**Work function and surface energy of films that contain rhodium**

Here we have 19 films that contain rhodium, and for each one the table lists the work function and surface energy, which we calculated with r2SCAN in VASP 6.6.1.

```
crystal          crystal structure    film  work function (eV)  surface energy (J/m²)
ThGaRh(10-10)                P-62m  18.4 Å                2.86                   1.52
HfRh3(111)              Cu3Au type  11.2 Å                4.53                   2.31
RhSn(001)                    P2_13  10.3 Å                4.45                   1.07
YRh2Si2(100)                I4/mmm   8.0 Å                4.21                   2.08
YRh2Ge2(100)                I4/mmm   8.2 Å                4.22                   1.74
Na2LiRh3O6(010)               C2/m   4.7 Å                3.65                   2.07
RhB(10-10)               NiAs type  11.6 Å                4.37                   2.54
Pt3Rh(111)              Cu3Au type   9.0 Å                5.64                   1.80
Pt5Rh(110)                  P4/mmm   3.9 Å                5.73                   2.13
ThAlRh(10-10)                P-62m  12.3 Å                2.81                   1.54
AlRh3(0001)               P6_3/mmc   8.6 Å                4.74                   2.01
ThRh2Si2(100)               I4/mmm   4.1 Å                4.41                   1.93
RhSb2(001)                  P2_1/c  12.0 Å                4.61                   0.94
RhRu(001)                     C2/m   4.1 Å                4.99                   2.67
RhGe(001)                     Pnma  12.9 Å                4.58                   1.65
RhO2(110)                   rutile   6.3 Å                6.64                   1.45
ThRh2(10-10)              P6_3/mmc   8.1 Å                3.33                   1.62
RhPb2(101)                  I4/mcm   4.4 Å                4.13                   0.64
Al2NiRh(110)                P4/mmm   6.2 Å                4.82                   1.82
```

For work function, the two ends are RhO2(110) at 6.64 eV and ThAlRh(10-10) at 2.81 eV. So here the surface energy doesn't follow the work function in any obvious way. So two crystals can match in work function and still differ in surface energy: RhSn(001) and ThRh2Si2(100) have 4.45 eV and 4.41 eV, but 1.07 J/m² and 1.93 J/m². The 4 crystals that contain thorium have a mean work function of 3.35 eV, and the rest have one of 4.75 eV.